### Calculated degree of spin polarisation near the Fermi level and density of crystals of three elements

The table below lists the degree of spin polarisation near the Fermi level and density of 8 crystals of three elements, as calculated with WC in GPAW. The mean atomic mass is determined by the formula alone and does not come from the calculations.

```
crystal,structure,degree of spin polarisation (%),mean atomic mass (u),density (g/cm³)
TaMnN2,P-6m2,69,66,11.36
MnPtSn,half-Heusler,19,123,10.65
MnNi2Sb,Heusler,8,74,9.15
MnNi2Sn,Heusler,28,73,9.09
MnInNi2,Heusler,33,72,8.98
GaCo3N,Pm-3m,22,52,8.44
MnFe2Si,Heusler,98,49,7.58
K2MoCl6,Fm-3m,100,43,2.75
```

Of the crystals listed, K2MoCl6 has the highest degree of spin polarisation near the Fermi level, at 100 %, and MnNi2Sb the lowest, at 8 %. Crystals with a higher mean atomic mass mostly have a lower degree of spin polarisation near the Fermi level. MnInNi2 and GaCo3N run against this tendency. Although MnInNi2 has the higher mean atomic mass (72 u, compared with 52 u for GaCo3N), its degree of spin polarisation near the Fermi level of 33 % is higher than the 22 % of GaCo3N. Taken together, the 3 crystals that contain nickel give a mean degree of spin polarisation near the Fermi level of 23 %, the remaining ones a mean of 62 %.